# Calculated values of formation energy and volume per atom for crystals that contain lanthanum

We report the formation energy and volume per atom of 15 crystals that contain lanthanum. Each value was calculated with PBE, as implemented in SIESTA.

| crystal | structure | formation energy (eV/atom) | volume per atom (Å³) |
|---|---|---|---|
| LaZrHf2 | Pmm2 | 0.212 | 25.533 |
| LaFePtSn2 | I-4m2 | -0.432 | 23.230 |
| LaIn3 | Cu3Au type | -0.475 | 27.715 |
| LaMg2Ge2 | P-3m1 | -0.486 | 25.596 |
| LaSi2 | I4_1/amd | -0.658 | 21.934 |
| La2NiPdSi4 | Amm2 | -0.661 | 19.354 |
| La2Ni2I | P-6m2 | -0.742 | 26.379 |
| LaZnSbSe | P4/nmm | -0.954 | 26.554 |
| La2PN | P4/mmm | -1.284 | 23.660 |
| SrLa2Cu2O6 | I4/mmm | -2.339 | 13.754 |
| KLaCrO4 | Cmcm | -2.465 | 13.338 |
| LaScPbO4 | I4mm | -2.792 | 15.211 |
| La4ScIn3O12 | P-1 | -2.883 | 14.387 |
| LaLuTa2O8 | P2 | -3.247 | 13.235 |
| LaYTaNbO8 | C2 | -3.263 | 13.391 |

Values of the formation energy lie between -3.263 eV/atom, for LaYTaNbO8, and 0.212 eV/atom, for LaZrHf2. Crystals with a larger volume per atom tend to have a higher formation energy as well.

Compared with LaFePtSn2, LaZnSbSe has a larger volume per atom (26.554 Å³ against 23.230 Å³) but a lower formation energy (-0.954 eV/atom against -0.432 eV/atom), contrary to the trend. The 6 crystals that contain oxygen have a mean formation energy of -2.832 eV/atom, compared with -0.609 eV/atom for the others.

Calculations with PBE usually yield volumes slightly above measured values, and densities slightly below them. These calculations do not establish that every listed crystal can be made. Some are known only on paper.